# Computed volume per atom, effective electron mass and lattice parameter c of crystals of space group I-4 that contain tellurium

In GPAW 26.7.0, we ran LDA calculations on 6 crystals of space group I-4 that contain tellurium. The table holds the resulting volume per atom, effective electron mass and lattice parameter c.

```
crystal     volume per atom (Å³)  electron mass (mₑ)  c (Å)
Ga2CdTe4                  30.127                 0.3  11.69
Li2AlGaTe4                28.365                 0.5  11.66
Al2CdTe4                  30.478                 0.3  11.69
ZnGa2Te4                  28.438                 0.3  11.65
AlGaAg2Te4                28.774                 0.1  12.03
In2CdTe4                  32.853                 0.1  12.24
```

Of all crystals in the table, In2CdTe4 has the largest volume per atom (32.853 Å³), and Li2AlGaTe4 has the smallest volume per atom (28.365 Å³). If you compare the volume per atom and the lattice parameter c column, you will see that a larger volume per atom mostly goes with a larger lattice parameter c. Not every pair fits. Take Al2CdTe4 (volume per atom 30.478 Å³, lattice parameter c 11.69 Å) and AlGaAg2Te4 (volume per atom 28.774 Å³, lattice parameter c 12.03 Å): Al2CdTe4 has the larger volume per atom, yet its lattice parameter c is smaller. Look at the series Al2CdTe4 30.478 Å³, Ga2CdTe4 30.127 Å³, In2CdTe4 32.853 Å³. One element goes down its group, and the volume per atom does not change in one direction only.